The band gaps shown here for 9 crystals that contain silicon come from LAK calculations run in VASP. PBE was used beforehand to relax the crystal structures. Unlike the other columns, the mean atomic mass comes directly from the formula.

| crystal | structure | band gap (eV) | mean atomic mass (u) |
|---|---|---|---|
| SiO2 | P4_12_12 | 5.8 | 20.03 |
| Si2N2O | Cmc2_1 | 5.5 | 20.04 |
| K2CdSiSe4 | I-4 | 2.6 | 66.82 |
| Hf2Si4SnPbO16 | Imm2 | 1.9 | 43.80 |
| SiGe | R-3m | 1.0 | 50.36 |
| WMo2Si6 | C222 | 0.2 | 60.47 |
| CoIrSi2 | Pmn2_1 | 0.0 | 76.83 |
| CoPd3Si8 | Cmmm | 0.0 | 50.24 |
| NiPtIr2Si4 | Pm | 0.0 | 93.82 |

Crystals with a higher mean atomic mass mostly have a smaller band gap. Not every pair follows this. For K2CdSiSe4, the mean atomic mass is higher than for CoPd3Si8 (66.82 u against 50.24 u), but the band gap is larger (2.6 eV against 0.0 eV). Of the crystals in the table, 3 contain oxygen. Their mean band gap is 4.4 eV, while the remaining ones average 0.6 eV.